The table lists the lattice parameter c, band gap, volume per atom and effective hole mass of 8 crystals of space group C2 that contain sulfur, all calculated with WC in GPAW 26.7.0.

```
crystal,c (Å),band gap (eV),volume per atom (Å³),hole mass (mₑ)
Li2Ga2Se3S,5.768,2.22,22.455,0.47
AlInHgTe2S2,6.002,0.75,28.476,0.24
ZnAlInTe2S2,5.868,0.90,26.684,0.29
ScPSe2S2,6.103,0.82,23.847,1.09
GaPSe2S2,5.521,1.45,23.769,0.60
CaAlInTe2S2,6.239,2.25,29.881,0.44
AlPSe2S2,5.574,1.42,23.725,0.75
Li2Ga2SeS3,5.707,2.64,20.842,0.55
```

The largest volume per atom in the table belongs to CaAlInTe2S2 (29.881 Å³), the smallest to Li2Ga2SeS3 (20.842 Å³). The volume per atom and the lattice parameter c tend to rise together: crystals with a larger volume per atom mostly show a larger lattice parameter c. Compare GaPSe2S2 and Li2Ga2Se3S. Although the volume per atom of GaPSe2S2 is larger (23.769 Å³ against 22.455 Å³), its lattice parameter c (5.521 Å) is smaller than the 5.768 Å of Li2Ga2Se3S. The 3 crystals that contain indium have a mean volume per atom of 28.347 Å³, the others one of 22.928 Å³.

The band gaps here come from WC, which usually gives values smaller than measured.